Calculations with PBEsol in the unnamed code yielded the outward shift of the neighbours and maximum gap near the Fermi level of 15 point defects in crystals that contain sulfur, which are listed below.

| crystal | crystal structure | defect | mean outward shift of neighbours (Å) | max. gap near the Fermi level (eV) |
|---|---|---|---|---|
| AlGaS3 | R3c | S-on-Al antisite, cell of 40 atoms | 0.1 | 0.666 |
| Pb2SeS | P2/m | Pb vacancy (site 2 of 4), cell of 23 atoms | 0.1 | 0.331 |
| Mg2TeS | P3m1 | S vacancy, cell of 35 atoms | -0.1 | 1.499 |
| Zn3Hg2S5 | R3m | S vacancy (site 4 of 5), cell of 29 atoms | -0.1 | 0.402 |
| CaSO4 | Cmcm | O vacancy (site 1 of 2), cell of 47 atoms | -0.2 | 5.421 |
| AgHgAsS3 | Cc | Hg vacancy, cell of 35 atoms | 0.1 | 1.143 |
| Zn3HgS4 | Pm | S vacancy (site 3 of 4), +2% biaxial strain in the (010) plane, cell of 31 atoms | 0.1 | 1.236 |
| Cd5Te2SeS2 | R3m | S vacancy (site 2 of 2), cell of 29 atoms | -0.2 | 0.230 |
| In2CuAgS4 | P-4m2 | In vacancy, cell of 31 atoms | -0.2 | 0.228 |
| Cd2SeS | P-4m2 | Se-on-Cd antisite, cell of 32 atoms | 0.0 | 0.587 |
| Mg2SeS | C2/m | S vacancy, −2.4% biaxial strain in the (11-20) plane, cell of 71 atoms | -0.1 | 1.071 |
| Cd6SeS5 | P3m1 | S vacancy (site 2 of 5), cell of 35 atoms | -0.4 | 0.925 |
| WMo2S6 | – | Mo-on-W antisite, sheet, cell of 36 atoms | 0.0 | 1.754 |
| CdS | R3m | S vacancy, −0.75% biaxial strain in the (111) plane, cell of 31 atoms | -0.3 | 1.742 |
| Zn3Cd4SeS6 | R3m | S vacancy (site 5 of 6), cell of 41 atoms | -0.2 | 0.688 |

Among the crystals considered, the O vacancy in CaSO4 has the largest maximum gap near the Fermi level (5.421 eV) and the In vacancy in In2CuAgS4 the smallest (0.228 eV). A comparison of the maximum gap near the Fermi level with the outward shift of the neighbours reveals no clear trend for the crystals listed. The maximum gap near the Fermi level of the Mo-on-W antisite in WMo2S6 (1.754 eV) is close to that of the S vacancy in CdS (1.742 eV), whereas the outward shift of the neighbours is clearly different, 0.0 Å against -0.3 Å.